A worked example: gap between filled and empty levels and maximum atomic spin moment in point defects in crystals that contain sulfur

We calculated the gap between filled and empty levels and maximum atomic spin moment of 11 point defects in crystals that contain sulfur with PBE, running the calculations in the unnamed code. The table gathers the results.

```json
[
  {"crystal": "Hg3S2Cl2", "crystal structure": "I2_13", "defect": "As-doped, cell of 28 atoms", "gap between filled and empty levels (eV)": 0.31, "max. spin moment of an atom (μB)": 0.2},
  {"crystal": "MnCd2S3", "crystal structure": "P3m1", "defect": "Se-doped, cell of 24 atoms", "gap between filled and empty levels (eV)": 0.34, "max. spin moment of an atom (μB)": 4.2},
  {"crystal": "GeSnS4", "crystal structure": "–", "defect": "Ge vacancy, sheet, cell of 23 atoms", "gap between filled and empty levels (eV)": 0.51, "max. spin moment of an atom (μB)": 0.4},
  {"crystal": "Sn4Se7S", "crystal structure": "–", "defect": "Sn vacancy (site 4 of 4), sheet, cell of 35 atoms", "gap between filled and empty levels (eV)": 0.00, "max. spin moment of an atom (μB)": 0.4},
  {"crystal": "VS2O8", "crystal structure": "R3", "defect": "O vacancy (site 3 of 8), cell of 32 atoms", "gap between filled and empty levels (eV)": 0.20, "max. spin moment of an atom (μB)": 0.8},
  {"crystal": "AlInHgSe2S2", "crystal structure": "C2", "defect": "Ag-doped, cell of 35 atoms", "gap between filled and empty levels (eV)": 0.00, "max. spin moment of an atom (μB)": 0.1},
  {"crystal": "SnPS3", "crystal structure": "Pc", "defect": "S-on-P antisite (site 2 of 2), cell of 40 atoms", "gap between filled and empty levels (eV)": 0.29, "max. spin moment of an atom (μB)": 0.4},
  {"crystal": "CsFeS2", "crystal structure": "Immm", "defect": "O interstitial, cell of 33 atoms", "gap between filled and empty levels (eV)": 0.48, "max. spin moment of an atom (μB)": 2.7},
  {"crystal": "Cd4SeS3", "crystal structure": "Pmm2", "defect": "Mn-doped, cell of 32 atoms", "gap between filled and empty levels (eV)": 0.65, "max. spin moment of an atom (μB)": 4.1},
  {"crystal": "WSeS", "crystal structure": "–", "defect": "P-doped, sheet, cell of 36 atoms", "gap between filled and empty levels (eV)": 0.13, "max. spin moment of an atom (μB)": 0.2},
  {"crystal": "NaBiS2", "crystal structure": "R-3m", "defect": "As-doped, cell of 28 atoms", "gap between filled and empty levels (eV)": 0.00, "max. spin moment of an atom (μB)": 0.2}
]
```

There is a tendency here, though not a strict law. A larger maximum atomic spin moment generally goes with a larger gap between filled and empty levels. The trend breaks for the Sn vacancy in Sn4Se7S and As-doped Hg3S2Cl2: the Sn vacancy in Sn4Se7S has a larger maximum atomic spin moment (0.4 μB, against 0.2 μB for As-doped Hg3S2Cl2), but the gap between filled and empty levels of the Sn vacancy in Sn4Se7S is smaller, at 0.00 eV against 0.31 eV.